The table lists the Debye temperature and elastic constant C12 of 13 crystals that contain carbon, calculated with PET-OMat-S in UPET 0.3.1.

| crystal | elastic Debye temperature (K) | C12 (GPa) |
|---|---|---|
| Ti6CrGeC4 (P-6m2) | 644 | 119 |
| Hf4PtSnC4 (P3m1) | 220 | 95 |
| VInSnC (P3m1) | 188 | 45 |
| AlW3C2 (P6_3/mmc) | 394 | 140 |
| TaWCN (P-6) | 476 | 254 |
| TaNbCrMoC2 (P3m1) | 465 | 125 |
| HfVSiC (R3m) | 357 | 105 |
| Si12SnC3 (P3m1) | 557 | 48 |
| NbWMo2Si2C2 (P3m1) | 512 | 178 |
| Zr2RuC (P6_3/mmc) | 368 | 106 |
| SiC (wurtzite) | 1146 | 100 |
| YNbC2 (R-3m) | 644 | 101 |
| Si5SnC6 (P3m1) | 906 | 87 |

Sorting by the Debye temperature did not bring the elastic constant C12 into any clear order here. Of all entries, TaWCN gave the highest elastic constant C12 (254 GPa) and VInSnC the lowest (45 GPa).